**Table of ionisation energy, electron affinity and band gap: films with (110) faces**

This table holds calculated ionisation energy, electron affinity and band gap for 12 films with (110) faces. The calculations were done in GPAW at the HSE06@PBE level. All structures come from a preceding relaxation carried out with PBEsol.

| crystal | crystal structure | film | ionisation energy (eV) | electron affinity (eV) | band gap (eV) |
|---|---|---|---|---|---|
| Si3GeC2(110) | C222_1 | 9.1 Å | 4.9 | 4.0 | 1.0 |
| SiSn(110) | zinc blende | 6.4 Å, H-capped | 5.0 | 3.0 | 2.0 |
| BP(110) | zinc blende | 8.0 Å | 6.1 | 4.7 | 1.4 |
| GaN(110) | – | 10 Å, Ga at the surface | 6.6 | 3.9 | 2.8 |
| YNbO4(110) | C2/c | 9.5 Å | 6.5 | 1.1 | 5.4 |
| SnSe2(110) | I-42d | 8.2 Å | 6.5 | 4.5 | 2.0 |
| TaBO4(110) | I4_1/amd | 13.2 Å | 9.3 | 3.9 | 5.3 |
| MgSe(110) | zinc blende | 8.4 Å | 7.0 | 3.2 | 3.7 |
| Si2N2O(110) | Cmc2_1 | 9.4 Å | 7.7 | 2.5 | 5.2 |
| Li3Sb(110) | Fm-3m | 11.5 Å | 4.3 | 2.9 | 1.4 |
| NaCl(110) | rock salt | 15.8 Å | 7.3 | 1.6 | 5.7 |
| Na3Li3I2Cl4(110) | P2/m | 10.4 Å | 6.5 | 2.2 | 4.2 |

The largest electron affinity in the table belongs to BP(110), at 4.7 eV. The smallest belongs to YNbO4(110), at 1.1 eV. There is a tendency for the band gap to be smaller when the electron affinity is larger. The tendency does not hold for GaN(110) and Li3Sb(110). With 3.9 eV against 2.9 eV, GaN(110) has the larger electron affinity, but with 2.8 eV against 1.4 eV, its band gap is larger. TaBO4(110) and SiSn(110) form a further exception. Of the two, TaBO4(110) has the larger electron affinity, 3.9 eV versus 3.0 eV for SiSn(110). Its band gap, however, is larger: 5.3 eV for TaBO4(110) and 2.0 eV for SiSn(110).